Volume per atom and density of crystals that contain aluminium

Calculations with WC in GPAW 26.7.0 provide the volume per atom and density of 18 crystals that contain aluminium, which are given in the table below.

```json
[
  {"crystal": "AlCo (CsCl type)", "volume per atom (Å³)": 11.366, "density (g/cm³)": 6.28},
  {"crystal": "ScAlGaInO6 (R3)", "volume per atom (Å³)": 10.507, "density (g/cm³)": 5.57},
  {"crystal": "AlGaSe3 (R32)", "volume per atom (Å³)": 20.928, "density (g/cm³)": 5.29},
  {"crystal": "AlGaO3 (R32)", "volume per atom (Å³)": 9.309, "density (g/cm³)": 5.16},
  {"crystal": "ScAl2InO6 (R3)", "volume per atom (Å³)": 10.036, "density (g/cm³)": 5.12},
  {"crystal": "AlAgSe2 (I-42d)", "volume per atom (Å³)": 24.110, "density (g/cm³)": 5.04},
  {"crystal": "Al4CuRu (I422)", "volume per atom (Å³)": 15.178, "density (g/cm³)": 4.97},
  {"crystal": "AlInSbAs (R3m)", "volume per atom (Å³)": 28.480, "density (g/cm³)": 4.93},
  {"crystal": "GaAlSb2 (P3m1)", "volume per atom (Å³)": 28.843, "density (g/cm³)": 4.90},
  {"crystal": "AlGa2SbAs2 (P3m1)", "volume per atom (Å³)": 24.862, "density (g/cm³)": 4.88},
  {"crystal": "AlGa2As3 (I-4m2)", "volume per atom (Å³)": 22.997, "density (g/cm³)": 4.71},
  {"crystal": "AlGa (Cmcm)", "volume per atom (Å³)": 18.347, "density (g/cm³)": 4.38},
  {"crystal": "Al2SbP (P4/mmm)", "volume per atom (Å³)": 19.802, "density (g/cm³)": 4.33},
  {"crystal": "Al3GaAs3P (Cm)", "volume per atom (Å³)": 22.316, "density (g/cm³)": 3.78},
  {"crystal": "AlGaS3 (R32)", "volume per atom (Å³)": 17.674, "density (g/cm³)": 3.62},
  {"crystal": "AlP (NiAs type)", "volume per atom (Å³)": 15.978, "density (g/cm³)": 3.01},
  {"crystal": "MgAl3Si8 (R-3m)", "volume per atom (Å³)": 17.787, "density (g/cm³)": 2.57},
  {"crystal": "MgAlSi4 (P2/m)", "volume per atom (Å³)": 18.242, "density (g/cm³)": 2.48}
]
```

In this table, the volume per atom and the density show no clear relation. Dividing the mean atomic mass, in u, by the volume per atom, in Å³, and multiplying by 1.6605 gives the density in g/cm³. The volume per atom of AlGa, 18.347 Å³, lies close to that of MgAlSi4, 18.242 Å³. The density, however, is 4.38 g/cm³ for AlGa and 2.48 g/cm³ for MgAlSi4.